For 15 crystals of two elements the calculated volume per atom and density are given below. The calculations used BLYP and were run in the unnamed plane-wave code. The mean atomic mass column comes from the formulas, not from the calculations.

| crystal | volume per atom (Å³) | density (g/cm³) | mean atomic mass (u) |
|---|---|---|---|
| MgO (rock salt) | 9.8 | 3.4 | 20.2 |
| AlN (zinc blende) | 10.8 | 3.1 | 20.5 |
| WC (WC type) | 10.9 | 14.9 | 97.9 |
| CaO (rock salt) | 14.4 | 3.2 | 28.0 |
| SiO2 (P4_12_12) | 16.0 | 2.1 | 20.0 |
| SrO (rock salt) | 18.1 | 4.8 | 51.8 |
| GaP (zinc blende) | 21.9 | 3.8 | 50.3 |
| BaO (rock salt) | 22.6 | 5.6 | 76.7 |
| CaS (rock salt) | 24.2 | 2.5 | 36.1 |
| AlAs (zinc blende) | 24.3 | 3.5 | 51.0 |
| PbS (rock salt) | 28.9 | 6.9 | 119.6 |
| HgS (zinc blende) | 28.9 | 6.7 | 116.3 |
| CdTe (zinc blende) | 38.7 | 5.2 | 120.0 |
| RbBr (CsCl type) | 39.5 | 3.5 | 82.7 |
| KBr (rock salt) | 39.6 | 2.5 | 59.5 |

There is a tendency for density and mean atomic mass to go up together, with some exceptions. Compare MgO and KBr: density 3.4 g/cm³ and 2.5 g/cm³, mean atomic mass 20.2 u and 59.5 u. Here the crystal with the higher density has the lower mean atomic mass, against the trend. KBr has the heavier atoms, yet it is less dense than MgO. The volume per atom settles this: 39.6 Å³ for KBr against 9.8 Å³ for MgO. Because density is mass per atom over volume per atom, the larger volume is the whole reason. For MgO 3.4 g/cm³, CaO 3.2 g/cm³, SrO 4.8 g/cm³, BaO 5.6 g/cm³, only one element changes, moving down a group, but the density does not follow a single direction.